## Crystals that contain gallium: longitudinal speed of sound, bulk modulus and density from calculations

Let's start with the table. It holds the longitudinal speed of sound, bulk modulus and density of 9 crystals that contain gallium, all computed with PET-OMat-S in UPET 0.3.1.

```
crystal     structure  longitudinal speed of sound (km/s)  bulk modulus (GPa)  density (g/cm³)
AlGa2As2N        Imm2                               5.538               83.75              4.9
Ga3AlAs4        Pm-3m                               4.237               67.92              5.8
Al3GaP2N2          Pm                               7.909              117.24              3.3
Mn6GaInC2       Fm-3m                               5.314              128.84              7.7
Ta6ZnBeGa2       Amm2                               4.695              171.98             13.4
GaIn4Bi2P3       Imm2                               3.470               44.35              5.7
BaGa2          P6/mmm                               3.397               32.61              5.2
GaIn2As2P5        R3m                               4.404               53.88              4.2
NbGaBi             Cc                               3.912               86.91              9.3
```

In general, a higher longitudinal speed of sound comes with a higher bulk modulus in this table, with some exceptions. AlGa2As2N and Ta6ZnBeGa2 go against the trend. AlGa2As2N has the higher longitudinal speed of sound of the two (5.538 km/s versus 4.695 km/s), but its bulk modulus of 83.75 GPa is lower than the 171.98 GPa we get for Ta6ZnBeGa2. The same thing happens with GaIn2As2P5 and NbGaBi. GaIn2As2P5 has a higher longitudinal speed of sound than NbGaBi (4.404 km/s versus 3.912 km/s), and still its bulk modulus is lower, 53.88 GPa compared with 86.91 GPa. Of all the crystals here, Ta6ZnBeGa2 has the highest bulk modulus, at 171.98 GPa, and BaGa2 has the lowest, at 32.61 GPa.